The table lists the lattice parameter a and band gap of 8 crystals of space group Pmmm that contain germanium, as calculated with WC in SIESTA 5.4.2. Measured band gaps are usually larger than those calculated with WC.

<table>
<tr><th>crystal</th><th>a (Å)</th><th>band gap (eV)</th></tr>
<tr><td>Hf2TiGeO8</td><td>3.08</td><td>1.57</td></tr>
<tr><td>ZrHfTiGeO8</td><td>3.09</td><td>1.38</td></tr>
<tr><td>Zr2TiGeO8</td><td>3.10</td><td>1.35</td></tr>
<tr><td>SiGeSn2O8</td><td>3.05</td><td>0.48</td></tr>
<tr><td>Ti3TaSi2Ge2</td><td>3.62</td><td>0.00</td></tr>
<tr><td>HfWSiGe</td><td>3.40</td><td>0.00</td></tr>
<tr><td>TiTaSiGe</td><td>3.59</td><td>0.00</td></tr>
<tr><td>ZrTiSiGe</td><td>3.81</td><td>0.00</td></tr>
</table>

In most cases, the crystals with a larger band gap are those with a smaller lattice parameter a. The tendency does not hold for every pair. For ZrHfTiGeO8, the band gap is larger than for SiGeSn2O8 (1.38 eV and 0.48 eV), but the lattice parameter a is larger (3.09 Å and 3.05 Å). Averaged over the 5 crystals that contain silicon, the band gap is 0.10 eV. For the remaining crystals the mean is 1.43 eV.